Calculations with rSCAN in Quantum ESPRESSO give the band gaps of the 6 crystals that contain lithium listed in the table below. The geometry of each crystal comes from an earlier relaxation with PBEsol, which is a different method from the one used here. One column stands apart: the mean atomic mass is fixed by the formula and is not a result of the calculations.

| crystal | structure | mean atomic mass (u) | band gap (eV) |
|---|---|---|---|
| LiH | P6_3/mmc | 4 | 2.25 |
| LiAlH4 | P-43m | 6 | 4.37 |
| LiF | rock salt | 13 | 10.21 |
| Li2TiMoO6 | R3 | 25 | 2.95 |
| Na3LiCl4 | Pm-3m | 27 | 6.05 |
| LiYSi | P-62m | 41 | 0.00 |

If one sorts the table by mean atomic mass, the band gap shows no clear pattern along the list. The largest band gap in the table belongs to LiF (10.21 eV), the smallest to LiYSi (0.00 eV).